Crystals that contain tantalum: volume per atom, longitudinal speed of sound and linear thermal expansion coefficient at 300 K

The following values of the volume per atom, longitudinal speed of sound and linear thermal expansion coefficient at 300 K refer to 18 crystals that contain tantalum and were obtained from PBEsol calculations performed with Quantum ESPRESSO.

| crystal | structure | volume per atom (Å³) | longitudinal speed of sound (km/s) | linear thermal expansion at 300 K (×10⁻⁶/K) |
|---|---|---|---|---|
| TaC | zinc blende | 13.7 | 5.449 | 1.70 |
| YTaO4 | I4_1/amd | 14.4 | 5.521 | 3.23 |
| TaW7 | Im-3m | 15.9 | 5.201 | 4.40 |
| TaN | NiAs type | 10.6 | 6.580 | 4.61 |
| TaW2 | I4/mmm | 16.2 | 4.958 | 4.67 |
| TaO | Pm-3m | 12.3 | 6.299 | 4.82 |
| TaP | I4_1md | 15.4 | 5.884 | 4.98 |
| TiTa2B6 | R-3m | 8.8 | 7.987 | 5.07 |
| TaW | Fd-3m | 16.5 | 4.563 | 5.27 |
| TaNbW2 | P4/mmm | 16.5 | 4.799 | 5.32 |
| TaIr3 | Cu3Au type | 14.6 | 5.535 | 5.78 |
| TaAs | I4_1md | 17.1 | 5.170 | 5.94 |
| Ta7W | Im-3m | 17.3 | 4.259 | 6.11 |
| TaMo2B6 | R-3m | 8.8 | 7.750 | 6.21 |
| TaAlFe2 | Heusler | 12.5 | 6.426 | 6.29 |
| TaSiAs | P4/nmm | 15.8 | 5.703 | 7.03 |
| LiTaO3 | P6_322 | 9.8 | 6.605 | 8.71 |
| Rb3TaO8 | I-42m | 16.5 | 3.312 | 37.18 |

The linear thermal expansion coefficient at 300 K ranges from 1.70 ×10⁻⁶/K for TaC to 37.18 ×10⁻⁶/K for Rb3TaO8. For this set of crystals, knowing the linear thermal expansion coefficient at 300 K gives little indication of the volume per atom. Although the linear thermal expansion coefficient at 300 K of Ta7W (6.11 ×10⁻⁶/K) is close to that of TaMo2B6 (6.21 ×10⁻⁶/K), their volume per atom values, 17.3 Å³ and 8.8 Å³, are distinctly different.